Mean nearest-neighbour distance and work function of films that contain gold

The entries in the table are the mean nearest-neighbour distance and work function of 14 films that contain gold, computed with LDA in SIESTA.

<table>
<tr><th>crystal</th><th>crystal structure</th><th>film</th><th>mean nearest-neighbour distance (Å)</th><th>work function (eV)</th></tr>
<tr><td>Ca2Au2Pb(100)</td><td>P4/mbm</td><td>11.9 Å</td><td>2.902</td><td>2.78</td></tr>
<tr><td>Ag3Au2(10-11)</td><td>R-3m</td><td>9.9 Å</td><td>2.792</td><td>4.83</td></tr>
<tr><td>CuAuSn(001)</td><td>I4/mmm</td><td>19.2 Å</td><td>2.670</td><td>4.69</td></tr>
<tr><td>InAgAu(11-20)</td><td>R3m</td><td>6.2 Å</td><td>2.759</td><td>4.45</td></tr>
<tr><td>In2Cu3Au3Sb4(10-10)</td><td>–</td><td>11 Å, In at the surface</td><td>2.682</td><td>4.24</td></tr>
<tr><td>CuAuSb2(10-10)</td><td>–</td><td>11 Å, Sb at the surface</td><td>2.672</td><td>4.60</td></tr>
<tr><td>Cu3Ag2Au3Sb4(10-10)</td><td>–</td><td>11 Å, Ag at the surface</td><td>2.629</td><td>4.89</td></tr>
<tr><td>Cu2AuSn3(110)</td><td>C2/m</td><td>8.2 Å</td><td>2.590</td><td>4.53</td></tr>
<tr><td>Au2GeSn3(010)</td><td>–</td><td>8 Å, Au at the surface</td><td>2.705</td><td>4.50</td></tr>
<tr><td>MnAu2(001)</td><td>I4/mmm</td><td>8.7 Å</td><td>2.707</td><td>4.87</td></tr>
<tr><td>AuPt(11-20)</td><td>WC type</td><td>9.7 Å</td><td>2.676</td><td>5.29</td></tr>
<tr><td>Y3Au2(100)</td><td>P4/mbm</td><td>12.1 Å</td><td>2.883</td><td>3.15</td></tr>
<tr><td>Cu3Au(111)</td><td>Cu3Au type</td><td>6.5 Å</td><td>2.543</td><td>5.16</td></tr>
<tr><td>Na11Au4Bi5(110)</td><td>–</td><td>13 Å, Au at the surface</td><td>2.993</td><td>3.79</td></tr>
</table>

If the crystals are compared in pairs, the one with the larger mean nearest-neighbour distance mostly has the smaller work function. Ag3Au2(10-11) and In2Cu3Au3Sb4(10-10) show that the rule can fail. The mean nearest-neighbour distance is larger for Ag3Au2(10-11) (2.792 Å) than for In2Cu3Au3Sb4(10-10) (2.682 Å), whereas the work function is larger for Ag3Au2(10-11) (4.83 eV) than for In2Cu3Au3Sb4(10-10) (4.24 eV).